**Computed mean nearest-neighbour distance and Young's modulus of crystals of space group Imma**

For 7 crystals of space group Imma, the mean nearest-neighbour distance and Young's modulus given below were calculated with PET-MAD-S 1.6 using UPET.

```
crystal	mean nearest-neighbour distance (Å)	Young's modulus (GPa)
ZrSnSe4	2.7004	53.7
ZrSnS4	2.5718	64.6
HfSnS4	2.5593	68.6
TiSnS4	2.4703	73.0
PtMoS4	2.4071	68.5
Hf2TiNbN4	2.2022	293.1
Sc2AlInN4	2.1697	350.4
```

Among the crystals listed, Sc2AlInN4 has the highest Young's modulus, at 350.4 GPa, and ZrSnSe4 the lowest Young's modulus, at 53.7 GPa. As the Young's modulus increases, the mean nearest-neighbour distance tends to decrease. One departure from the trend concerns HfSnS4 and PtMoS4. The Young's modulus is 68.6 GPa for HfSnS4 and 68.5 GPa for PtMoS4, while the mean nearest-neighbour distance is 2.5593 Å and 2.4071 Å respectively, so the mean nearest-neighbour distance of HfSnS4 is larger.